The table lists 11 crystals that contain nitrogen with their density of states near the Fermi level and volume per atom. All values were calculated with PBE in VASP 6.6.1.

| crystal | DOS within 0.2 eV of the Fermi level (states/eV per atom) | volume per atom (Å³) |
|---|---|---|
| AlGa2Bi2N (I-4m2) | 0.4 | 24.6 |
| ZrRuN (Pmn2_1) | 0.6 | 13.5 |
| Ti3TaN4 (P-3m1) | 0.6 | 10.2 |
| AlIn2As2N (Cm) | 0.0 | 22.2 |
| ZrNb3N4 (R-3m) | 0.4 | 11.1 |
| ZrTiNbN3 (P3m1) | 0.4 | 10.9 |
| VWN (P4/nmm) | 0.4 | 11.2 |
| Zr2CrCN2 (P-3m1) | 0.3 | 11.3 |
| Ti4MoCN4 (R3m) | 0.4 | 9.8 |
| Hf2Ti2CN (Pm) | 0.6 | 14.4 |
| Sc2CuSiN4 (P-6m2) | 0.5 | 11.8 |

The volume per atom ranges from 9.8 Å³ for Ti4MoCN4 to 24.6 Å³ for AlGa2Bi2N. In this table, the volume per atom and the density of states near the Fermi level show no clear relation.

Some of these crystals exist only on paper. The calculations do not show whether all of them can be made.